The table covers 9 crystals of space group Pmmm that contain gallium. Their volume per atom and density were not measured but calculated, using PBEsol as implemented in VASP.

| crystal | volume per atom (Å³) | density (g/cm³) |
|---|---|---|
| Hf4AlGa3 | 17.81 | 11.1 |
| GaInNi4Sn2 | 14.57 | 9.4 |
| Zr2GaRh | 17.58 | 8.4 |
| GaCdCu | 17.76 | 7.7 |
| YGa3N4 | 10.81 | 6.8 |
| GaCdB4 | 10.20 | 6.1 |
| Y3ScGa2N6 | 12.55 | 5.9 |
| Sc4GaInN6 | 11.18 | 5.5 |
| Y3Sc4GaN8 | 12.24 | 5.3 |

The largest volume per atom in the table belonged to Hf4AlGa3 (17.81 Å³), the smallest to GaCdB4 (10.20 Å³). A higher density tended to go with a larger volume per atom in this table. Not every pair followed it. GaCdB4 had a higher density than Y3Sc4GaN8 (6.1 g/cm³ against 5.3 g/cm³), but a volume per atom of 10.20 Å³, which was smaller than the 12.24 Å³ of Y3Sc4GaN8. Densities were computed from two quantities: the mean atomic mass in u and the volume per atom in Å³. Dividing the first by the second and multiplying by 1.6605 gave the density in g/cm³.